Computed Young's modulus, minimum direct gap, lattice parameter b and lattice parameter a for crystals of space group P2/m that contain oxygen

Listed below are 13 crystals of space group P2/m that contain oxygen together with their Young's modulus, minimum direct gap, lattice parameter b and lattice parameter a. These quantities were computed at the PBE level, and the unnamed code was used for all calculations.

```
crystal     Young's modulus (GPa)  minimum direct gap (eV)  b (Å)   a (Å)
Si3GeO8                     428.1                      3.5  2.744  4.2928
TiSi3O8                     414.0                      1.2  2.746  4.3367
HfSi3O8                     391.3                      1.8  2.831  4.3752
ZrSi3O8                     379.1                      1.3  2.831  4.3800
SiGe2SnO8                   302.8                      1.4  2.943  4.4752
Ti3GeO8                     284.9                      1.6  2.944  4.6114
GeSn3O8                     230.9                      0.6  3.168  4.7291
Hf3GeO8                     262.6                      2.4  3.177  4.7739
ZrHf3O8                     255.1                      3.8  3.244  4.8862
Mg3ZnO4                     245.1                      2.7  3.024  5.2325
Mg3HgO4                     149.3                      0.2  3.135  5.4669
NaLaZrTiO6                  235.5                      2.4  4.081  5.5075
KLaZrTiO6                   233.3                      2.5  4.066  5.6172
```

Of all entries, Si3GeO8 shows the highest Young's modulus (428.1 GPa) and Mg3HgO4 the lowest (149.3 GPa). A tendency for the lattice parameter a to be smaller in crystals whose Young's modulus is higher can be seen in the table.

A deviation is observed for Mg3ZnO4 compared with GeSn3O8. Its Young's modulus is higher (245.1 GPa against 230.9 GPa), but its lattice parameter a (5.2325 Å) is larger than that of GeSn3O8 (4.7291 Å). The mean Young's modulus amounts to 383.1 GPa for the 5 crystals that contain silicon and to 237.1 GPa for the others. Along the series TiSi3O8 414.0 GPa, ZrSi3O8 379.1 GPa, HfSi3O8 391.3 GPa, in which one element is exchanged for the one below it in the same group, the Young's modulus does not follow a monotonic course.